### Films with (11-20) faces compared by ionisation energy, minimum direct gap and electron affinity

Here we have 10 films with (11-20) faces. For each one, the ionisation energy, minimum direct gap and electron affinity were calculated with LDA in GPAW.

| crystal | crystal structure | film | ionisation energy (eV) | minimum direct gap (eV) | electron affinity (eV) |
|---|---|---|---|---|---|
| Sr2CaF6(11-20) | P-3m1 | 7.9 Å | 6.9 | 5.792 | 1.134 |
| ZnTe(11-20) | wurtzite | 4.2 Å | 5.8 | 2.666 | 3.109 |
| MgCdS2(11-20) | P3m1 | 6.0 Å | 6.4 | 2.502 | 3.873 |
| Si3Ge(11-20) | P3m1 | 5.8 Å, H-capped | 5.3 | 2.326 | 3.248 |
| KScO2(11-20) | R-3m | 4.8 Å | 4.0 | 2.311 | 1.681 |
| Zn2SeS(11-20) | P3m1 | 9.6 Å | 6.0 | 2.179 | 3.843 |
| SiGeSn2(11-20) | R3m | 8.4 Å, H-capped | 4.6 | 0.917 | 3.940 |
| SnPbTe2(11-20) | R-3m | 8.9 Å | 4.7 | 0.620 | 4.208 |
| Ba2PCl(11-20) | R-3m | 6.8 Å | 3.1 | 0.446 | 2.742 |
| Y2Ni2SiTe(11-20) | R3m | 8.6 Å | 3.5 | 0.231 | 3.308 |

Put the ionisation energy next to the minimum direct gap. Where the ionisation energy is higher, the minimum direct gap is mostly larger as well. Compare Zn2SeS(11-20) with Si3Ge(11-20). The ionisation energy is 6.0 eV for Zn2SeS(11-20) and 5.3 eV for Si3Ge(11-20). The minimum direct gap is 2.179 eV for Zn2SeS(11-20) and 2.326 eV for Si3Ge(11-20). So here the trend breaks, since the minimum direct gap of Zn2SeS(11-20) is smaller. SnPbTe2(11-20) and KScO2(11-20) are another case. Compare the ionisation energy first: 4.7 eV for SnPbTe2(11-20) and 4.0 eV for KScO2(11-20). So SnPbTe2(11-20) has the higher ionisation energy. Now the minimum direct gap: 0.620 eV for SnPbTe2(11-20) and 2.311 eV for KScO2(11-20). So the minimum direct gap of SnPbTe2(11-20) is smaller, which goes against the tendency.